Calculations with vdW-DF-C09, run in SIESTA 5.4.2, supply the densities of states near the Fermi level of the 11 crystals of space group P3m1 in the table. The structures we use had previously been relaxed with a different method, PBEsol. The mean atomic mass in the table follows from the formula and not from the calculations.

| crystal | mean atomic mass (u) | DOS within 0.2 eV of the Fermi level (states/eV per atom) |
|---|---|---|
| NbCrSi3C5 | 29 | 0.3 |
| NbAlCO | 37 | 0.2 |
| NbAlPC | 41 | 0.4 |
| NbMoSi3C5 | 33 | 0.4 |
| Ga3SbP2 | 65 | 0.0 |
| InBAsP | 58 | 0.1 |
| In4Co3Au | 104 | 0.9 |
| NbVSi3C5 | 29 | 0.3 |
| Ta2WMo2C5 | 80 | 0.4 |
| NbCr2MoN4 | 44 | 0.5 |
| NbWSi3C5 | 42 | 0.3 |

The density of states near the Fermi level ranges from 0.0 states/eV per atom for Ga3SbP2 to 0.9 states/eV per atom for In4Co3Au. In this set, the density of states near the Fermi level does not follow the mean atomic mass in any recognizable way.

Averaged over the 3 crystals that contain phosphorus, the density of states near the Fermi level comes to 0.2 states/eV per atom, compared with 0.4 states/eV per atom for the rest. Replacing one element by the next in its group moves the density of states near the Fermi level up at some steps and down at others: NbCrSi3C5 0.3 states/eV per atom, NbMoSi3C5 0.4 states/eV per atom, NbWSi3C5 0.3 states/eV per atom.

Whether all of these crystals can be made is a question that calculations of this kind do not answer, and some of them exist only on paper.